Crystals that contain antimony compared by minimum optical phonon frequency and estimated Vickers hardness

Each row of the table belongs to one of 11 crystals that contain antimony and shows its minimum optical phonon frequency and estimated Vickers hardness, as UPET calculates them with PET-OMAD-S.

```
crystal,structure,min. optical phonon at Γ (cm⁻¹),estimated Vickers hardness (GPa)
AlIn6Sb7,R3m,21.0,3.2
GaIn3Sb4,P-43m,41.4,3.2
AlIn6Sb7,I-4m2,29.5,3.3
AlIn2SbP2,I-4m2,35.2,3.3
In3BSb4,P-43m,43.7,3.4
GaAlSb2,Pmc2_1,39.1,4.0
AlGa2Sb3,P3m1,40.7,4.1
GaAlSb2,Cm,54.3,4.2
Al3Ga2Sb4As,Imm2,45.6,4.3
InBSbP,R3m,75.5,6.4
GaB2SbP2,P3m1,82.6,10.0
```

Of all entries, GaB2SbP2 has the highest minimum optical phonon frequency, at 82.6 cm⁻¹, and AlIn6Sb7 (R3m) the lowest minimum optical phonon frequency, at 21.0 cm⁻¹. Crystals with a higher minimum optical phonon frequency mostly have a higher estimated Vickers hardness as well. The tendency does not hold for GaIn3Sb4 and AlIn6Sb7 (I-4m2). Although GaIn3Sb4 has a higher minimum optical phonon frequency (41.4 cm⁻¹ against 29.5 cm⁻¹), its estimated Vickers hardness is lower than that of AlIn6Sb7 (I-4m2) (3.2 GPa against 3.3 GPa). If we average over the 3 crystals that contain boron, we obtain a minimum optical phonon frequency of 67.3 cm⁻¹. The remaining crystals give 38.4 cm⁻¹.